**Calculated density of states near the Fermi level, maximum zone-centre phonon frequency without LO shift, volume per atom and Fermi velocity for crystals that contain lithium**

For 8 crystals that contain lithium, the density of states near the Fermi level, maximum zone-centre phonon frequency without LO shift, volume per atom and Fermi velocity were calculated with PBE using GPAW 26.7.0, and the results are given below.

| crystal | structure | DOS within 0.2 eV of the Fermi level (states/eV per atom) | max. phonon at Γ, no LO shift (cm⁻¹) | volume per atom (Å³) | mean Fermi velocity (×10⁵ m/s) |
|---|---|---|---|---|---|
| LiGa2Ni | Heusler | 0.265 | 405.4 | 13.1 | 9.128 |
| Li2GaAu | F-43m | 0.304 | 381.8 | 15.3 | 10.187 |
| Li2MnSn | Heusler | 0.506 | 367.4 | 16.6 | 5.114 |
| LiAg2 | CdI2 type | 0.295 | 349.0 | 17.0 | 10.945 |
| LiGa2Pd | Heusler | 0.257 | 340.2 | 14.8 | 10.118 |
| LiInAg2 | Heusler | 0.285 | 282.4 | 18.2 | 12.256 |
| Li2La | P6/mmm | 1.054 | 276.1 | 26.8 | 3.506 |
| NaLiHg | P-6m2 | 0.513 | 252.5 | 23.9 | 7.004 |

The volume per atom and the maximum zone-centre phonon frequency without LO shift tend to move in opposite directions: a larger volume per atom usually goes with a lower maximum zone-centre phonon frequency without LO shift. Li2MnSn and LiGa2Pd break the pattern. The volume per atom is 16.6 Å³ for Li2MnSn and 14.8 Å³ for LiGa2Pd, yet the maximum zone-centre phonon frequency without LO shift of Li2MnSn, 367.4 cm⁻¹, is higher than the 340.2 cm⁻¹ of LiGa2Pd.